The onset of strong absorption and refractive index at 193 nm given here for 6 crystals that contain selenium were obtained by calculation, with r2SCAN (shifted to the PBE0 gap) as the method and VASP as the code. While the other values are calculated, the mean atomic mass is simply obtained from the chemical formula.

| crystal | mean atomic mass (u) | onset of absorption above 10 per μm (eV) | refractive index at 193 nm |
|---|---|---|---|
| PbSe2 (Pbcn) | 121.71 | 1.66 | 1.61 |
| MgPb2SeS2 (I4/mmm) | 96.97 | 3.20 | 1.57 |
| MgAg2SnSe4 (I-4) | 84.33 | 2.95 | 2.23 |
| Mg2Ag4GeSnSe8 (C2) | 81.45 | 3.00 | 2.23 |
| MgAg2GeSe4 (I-4) | 78.57 | 3.09 | 2.25 |
| GaCuSe2 (I-42d) | 72.80 | 3.06 | 2.87 |

Among all entries, GaCuSe2 shows the highest refractive index at 193 nm and MgPb2SeS2 the lowest refractive index at 193 nm, with values of 2.87 and 1.57 respectively. Comparing the columns shows that a lower mean atomic mass mostly accompanies a higher refractive index at 193 nm, even if the pattern has exceptions. A counterexample appears with PbSe2 and MgPb2SeS2: with 1.61 against 1.57, PbSe2 has the higher refractive index at 193 nm, and still its mean atomic mass is higher, at 121.71 u compared with 96.97 u.